The table below lists electron affinity, band gap and ionisation energy for 6 films with (11-20) faces, all calculated with PBE in GPAW.

| crystal | crystal structure | film | electron affinity (eV) | band gap (eV) | ionisation energy (eV) |
|---|---|---|---|---|---|
| PbSbAsO6(11-20) | P312 | 10.4 Å | 4.729 | 2.465 | 7.19 |
| Al5Ga5As6P4(11-20) | – | 10 Å, P at the surface | 4.316 | 0.884 | 5.20 |
| Al2Ga2SbP2N(11-20) | – | 8 Å, N at the surface | 3.889 | 1.310 | 5.20 |
| Mg2Sn2BiAs3(11-20) | – | 9 Å, Bi at the surface | 4.214 | 0.371 | 4.58 |
| CaAl2Ge2(11-20) | P-3m1 | 4.2 Å | 3.596 | 0.779 | 4.38 |
| SrMg2N2(11-20) | P-3m1 | 3.6 Å | 2.623 | 0.505 | 3.13 |

Sorting by ionisation energy mostly sorts by band gap as well: crystals with a higher ionisation energy generally show a larger band gap. Mg2Sn2BiAs3(11-20) goes against this: its ionisation energy is higher than that of CaAl2Ge2(11-20) (4.58 eV against 4.38 eV), yet its band gap is smaller (0.371 eV against 0.779 eV). For band gap, the range runs from 0.371 eV for Mg2Sn2BiAs3(11-20) up to 2.465 eV for PbSbAsO6(11-20).